Computed surface energy, work function and maximum atomic spin moment of films with (110) faces that contain palladium

Using Quantum ESPRESSO 7.5 with PBEsol, we computed the surface energy, work function and maximum atomic spin moment of 13 films with (110) faces that contain palladium. The results are listed in the table.

```
crystal	crystal structure	film	surface energy (J/m²)	work function (eV)	max. spin moment of an atom (μB)
MnFeNiPd(110)	P4mm	7.6 Å	2.06	4.55	3.800
MnCoNiPd(110)	Pmm2	6.3 Å	1.98	4.86	3.611
Fe2PdRu(110)	P4/mmm	4.2 Å	2.16	4.84	3.083
Fe2PdPt(110)	Pmmm	6.5 Å	2.04	5.01	3.066
FePd(110)	P4/mmm	3.8 Å	2.12	4.76	3.058
Fe3Pd(110)	Fm-3m	4.1 Å	2.10	4.75	2.930
Co3Pd2(110)	I4/mmm	7.4 Å	2.23	4.90	2.097
CoNiPdPt(110)	P4mm	7.5 Å	2.35	5.13	2.093
CoNiPd2(110)	Pmmm	8.5 Å	1.91	5.13	2.081
CoNi2Pd2(110)	I4mm	5.6 Å	2.22	4.96	2.043
Co2NiPd(110)	Pmmm	8.3 Å	2.05	5.13	1.935
Co3Pd(110)	Pmmm	6.2 Å	2.14	5.12	1.915
Ni3Pd(110)	Pmmm	4.1 Å	2.01	5.18	0.831
```

The largest maximum atomic spin moment in the table was found for MnFeNiPd(110), at 3.800 μB, while the smallest maximum atomic spin moment was that of Ni3Pd(110), at 0.831 μB. I found that a larger maximum atomic spin moment usually went together with a smaller work function. An exception to this was MnCoNiPd(110): its maximum atomic spin moment (3.611 μB) was larger than that of Fe3Pd(110) (2.930 μB), but its work function (4.86 eV) was larger than that of Fe3Pd(110) (4.75 eV). The mean maximum atomic spin moment was 3.187 μB for the 5 crystals that contain iron and 2.076 μB for the remaining ones.